# Crystals of space group I4/mcm and their formation energy, mean nearest-neighbour distance and density

VASP 6.6.1 calculations with PBE supplied the formation energy, mean nearest-neighbour distance and density of the 9 crystals of space group I4/mcm tabulated below.

| crystal | formation energy (eV/atom) | mean nearest-neighbour distance (Å) | density (g/cm³) |
|---|---|---|---|
| Sc2Co | −0.25 | 2.71 | 4.4 |
| PbTiO3 | −2.30 | 2.13 | 8.1 |
| LaTiO3 | −3.23 | 2.11 | 6.3 |
| MgGeO3 | −1.85 | 1.95 | 4.9 |
| FeSn2 | 0.01 | 2.75 | 8.5 |
| CaIrO3 | −1.58 | 2.08 | 7.7 |
| ZnIn2 | 0.03 | 2.94 | 7.0 |
| In2Ag | −0.03 | 2.97 | 8.0 |
| Ba5Si3 | −0.33 | 3.23 | 4.2 |

Between LaTiO3, at −3.23 eV/atom, and ZnIn2, at 0.03 eV/atom, lie all other formation energies of the table. Crystals with a higher formation energy tend to have a larger mean nearest-neighbour distance as well. Compared with Ba5Si3, FeSn2 has a higher formation energy, 0.01 eV/atom against −0.33 eV/atom. Even so, its mean nearest-neighbour distance of 2.75 Å is smaller than that of Ba5Si3, 3.23 Å. The 4 crystals that contain oxygen have a mean formation energy of −2.24 eV/atom. The others average −0.11 eV/atom.